For 9 crystals that contain tellurium, the band gaps below were calculated with optB88-vdW in SIESTA 5.4.2. Structures: relaxed with rev-vdW-DF2 before the calculations reported here. The mean atomic mass needs no calculation of the crystal. The formula gives it.

| crystal | structure | mean atomic mass (u) | band gap (eV) |
|---|---|---|---|
| WTeSe | P-3m1 | 130.1 | 0.64 |
| VWTe3Se | P3m1 | 116.1 | 0.00 |
| WMoTe4 | P-6m2 | 131.7 | 0.77 |
| BiSb3Te4Se2 | R3m | 124.3 | 0.15 |
| BiAs3Te4Se2 | R3m | 110.2 | 0.19 |
| Ti2W2Te5Se3 | P3m1 | 111.5 | 0.00 |
| BiSbTe2S | Cm | 123.6 | 0.59 |
| Cr2PtTe4Se2 | P3m1 | 107.5 | 0.00 |
| CoSb2Te4 | R-3m | 116.1 | 0.00 |

For the 6 crystals that contain selenium, the mean band gap is 0.16 eV. For the rest it is 0.45 eV. Crystals with a larger band gap mostly have a higher mean atomic mass. An exception: BiAs3Te4Se2 has a larger band gap than VWTe3Se (0.19 eV against 0.00 eV), and still its mean atomic mass of 110.2 u is lower than that of VWTe3Se, 116.1 u. Some of these crystals exist only on paper, and calculations like these do not show which can be made.